Table of effective hole mass, effective electron mass and minimum direct gap for crystals that contain indium

The table lists 13 crystals that contain indium with their effective hole mass, effective electron mass and minimum direct gap. Every value comes from my LDA calculations in SIESTA 5.4.2.

```
crystal      structure  hole mass (mₑ)  electron mass (mₑ)  minimum direct gap (eV)
Zn2Al3InO8        R-3m             1.8                0.32                      3.2
InAlN2            R-3m             0.7                0.33                      2.2
RbInS2           I-42d             0.7                0.29                      1.8
Sc4InN5           Immm             0.4                0.28                      0.7
ScIn3N4           P3m1             0.4                0.13                      0.7
Al2Ga2InP5        Imm2             0.3                0.34                      1.4
AlIn3N4           P3m1             0.2                0.07                      0.4
AlIn2AsP2           Cm             0.2                0.08                      1.0
InI               Cmcm             0.2                0.17                      0.9
Ga3In3Se4S2         Cm             0.2                0.09                      0.5
Ga2In3As2P3       Imm2             0.1                0.04                      0.5
In5AsP4            R3m             0.1                0.04                      0.4
Ga2InAs2P         Imm2             0.1                0.03                      0.3
```

There is a loose tendency for crystals with a larger minimum direct gap to have a larger effective electron mass too. I'd point out AlIn2AsP2 and Sc4InN5 as a counterexample. AlIn2AsP2 has a minimum direct gap of 1.0 eV and Sc4InN5 one of 0.7 eV, while their effective electron masses are 0.08 mₑ and 0.28 mₑ, so the effective electron mass of AlIn2AsP2 is smaller. I see this again for Zn2Al3InO8 against Al2Ga2InP5. The values of 3.2 eV and 1.4 eV make Zn2Al3InO8 the one with the larger minimum direct gap, whereas its effective electron mass, at 0.32 mₑ, is smaller than the value for Al2Ga2InP5, 0.34 mₑ. The 5 crystals that contain aluminium have a mean minimum direct gap of 1.6 eV. For the others it is 0.7 eV. Of all the crystals here, Zn2Al3InO8 has the largest minimum direct gap, 3.2 eV, and Ga2InAs2P the smallest minimum direct gap, 0.3 eV.